Distance to the site's neighbours, maximum gap near the Fermi level and change in volume per atom for a set of aluminium-doped crystals that contain germanium

Listed are 17 aluminium-doped crystals that contain germanium together with their distance to the site's neighbours, maximum gap near the Fermi level and change in volume per atom. The values were calculated in GPAW with PBE.

| crystal | crystal structure | defect | mean distance to neighbours (Å) | max. gap near the Fermi level (eV) | change in volume (%) |
|---|---|---|---|---|---|
| Si5GeSn2 | Pm | Al-doped, cell of 32 atoms | 2.52 | 0.26 | 0.293 |
| SiGe3 | R3m | Al-doped, cell of 28 atoms | 2.48 | 0.22 | 0.272 |
| Si5Ge7 | P3m1 | Al-doped, cell of 36 atoms | 2.48 | 0.23 | 0.587 |
| Si3Ge7 | R3m | Al-doped, cell of 40 atoms | 2.48 | 0.29 | 0.566 |
| Si7Ge5 | P3m1 | Al-doped, cell of 36 atoms | 2.47 | 0.52 | 0.706 |
| Si5Ge3 | Pm | Al-doped, cell of 32 atoms | 2.46 | 0.26 | 0.862 |
| SiGe | Pm | Al-doped, cell of 24 atoms | 2.45 | 0.35 | 1.275 |
| Si2Ge | C2/m | Al-doped, cell of 24 atoms | 2.44 | 0.32 | 0.499 |
| Si5Ge | P2/m | Al-doped, cell of 24 atoms | 2.44 | 0.34 | 0.549 |
| Si3Ge | P3m1 | Al-doped, cell of 48 atoms | 2.44 | 0.46 | 0.570 |
| Si7Ge | P-43m | Al-doped, cell of 64 atoms | 2.43 | 0.40 | 0.192 |
| GeSnO4 | Cmmm | Al-doped, cell of 24 atoms | 1.95 | 1.18 | -0.025 |
| ZnGeO3 | R-3 | Al-doped, cell of 40 atoms | 1.94 | 2.23 | -0.628 |
| Ge3N4 | P6_3/m | Al-doped, cell of 28 atoms | 1.87 | 1.90 | 0.252 |
| BaGeF6 | R-3m | Al-doped, +1.6% biaxial strain in the (0001) plane, cell of 32 atoms | 1.83 | 5.55 | 0.015 |
| GeO2 | P4_12_12 | Al-doped, cell of 24 atoms | 1.77 | 3.13 | 2.327 |
| SiGeO4 | I-4 | Al-doped, cell of 30 atoms | 1.76 | 4.24 | 3.288 |

Crystals with a larger maximum gap near the Fermi level tend, on the whole, to have a smaller distance to the site's neighbours. An exception is Al-doped Si7Ge5 compared with Al-doped Si2Ge: its maximum gap near the Fermi level is larger, 0.52 eV against 0.32 eV, yet its distance to the site's neighbours, 2.47 Å, is larger than the 2.44 Å of Al-doped Si2Ge. The 12 crystals that contain silicon have a mean distance to the site's neighbours of 2.40 Å, against 1.87 Å for the remaining entries.